## Films that contain cadmium: ionisation energy and minimum direct gap

These are calculated values, not measured ones: ionisation energy and minimum direct gap for 6 films that contain cadmium, computed with PW91 using VASP. All geometries come from an earlier relaxation with PBE.

```
crystal          crystal structure   film  ionisation energy (eV)  minimum direct gap (eV)
CdSO4(100)                  Pmn2_1  9.9 Å                    7.70                    3.068
ZnCdTe2(11-20)                 R3m  4.5 Å                    5.48                    2.110
CdS(110)               zinc blende  4.2 Å                    6.05                    2.094
MgCdO2(110)                 P4/mmm  6.9 Å                    4.33                    1.869
ZnCdO2(11-20)                  R3m  6.9 Å                    5.80                    0.918
CaCd2As2(11-20)              P-3m1  8.9 Å                    4.31                    0.402
```

Of all entries, CdSO4(100) has the largest minimum direct gap (3.068 eV), while the minimum direct gap of CaCd2As2(11-20) is smallest (0.402 eV). There is a tendency for the ionisation energy to be higher where the minimum direct gap is larger. Compare ZnCdTe2(11-20) with CdS(110): at 2.110 eV against 2.094 eV, the minimum direct gap of ZnCdTe2(11-20) is larger, while its ionisation energy of 5.48 eV is lower than the 6.05 eV of CdS(110).